# Point defects in crystals that contain silicon compared by outward shift of the neighbours and maximum shift of a host atom

For 15 point defects in crystals that contain silicon we computed the outward shift of the neighbours and maximum shift of a host atom at the PET-OMat-S level in UPET. The results are given in the following table.

\begin{tabular}{lrrrr}
\hline
crystal & crystal structure & defect & mean outward shift of neighbours (Å) & max. shift of a host atom (Å) \\
\hline
CoNiSi4 & R-3m & Ni-on-Co antisite, cell of 24 atoms & 0.0 & 0.023 \\
Hf2Si & I4/mcm & Si vacancy, cell of 23 atoms & 0.0 & 0.027 \\
SiGe & P3m1 & Si-on-Ge antisite (next to 3 Ge and 1 Si), cell of 32 atoms & 0.0 & 0.045 \\
TiTaSi4 & F222 & Ti-on-Ta antisite, cell of 36 atoms & 0.0 & 0.046 \\
BeSiN2 & Pna2\_1 & Be-on-Si antisite, cell of 32 atoms & 0.0 & 0.047 \\
SiGe11 & Cm & Si-on-Ge antisite (site 11 of 11), cell of 24 atoms & 0.0 & 0.048 \\
Co3NiSi8 & Cmmm & Co vacancy (site 2 of 2), cell of 23 atoms & 0.0 & 0.067 \\
Si2GeSn3N8 & Pm & Ge-on-Si antisite (site 2 of 2), cell of 28 atoms & 0.1 & 0.114 \\
Si & I4\_1/amd & Si vacancy, cell of 31 atoms & 0.1 & 0.132 \\
CoNi2Si6 & Immm & Co vacancy, cell of 35 atoms & -0.1 & 0.135 \\
Si2Ge3SnN8 & R3m & N vacancy (next to 2 Ge and 2 Si), cell of 27 atoms & 0.1 & 0.194 \\
Ge2SiN4 & Pm & Si vacancy (site 2 of 2), cell of 41 atoms & 0.1 & 0.196 \\
Si5C & I-4m2 & Si vacancy (site 2 of 3), cell of 53 atoms & -0.3 & 0.476 \\
SiGeSn2 & P3m1 & Ge vacancy (next to 4 Sn), cell of 31 atoms & -0.5 & 0.539 \\
Hf2MoSiC4 & P3m1 & Si vacancy, cell of 31 atoms & 0.7 & 1.444 \\
\hline
\end{tabular}

Of all the crystals listed, the Si vacancy in Hf2MoSiC4 has the largest maximum shift of a host atom at 1.444 Å, while the Ni-on-Co antisite in CoNiSi4 has the smallest at 0.023 Å. The maximum shift of a host atom does not follow the outward shift of the neighbours in any obvious way here.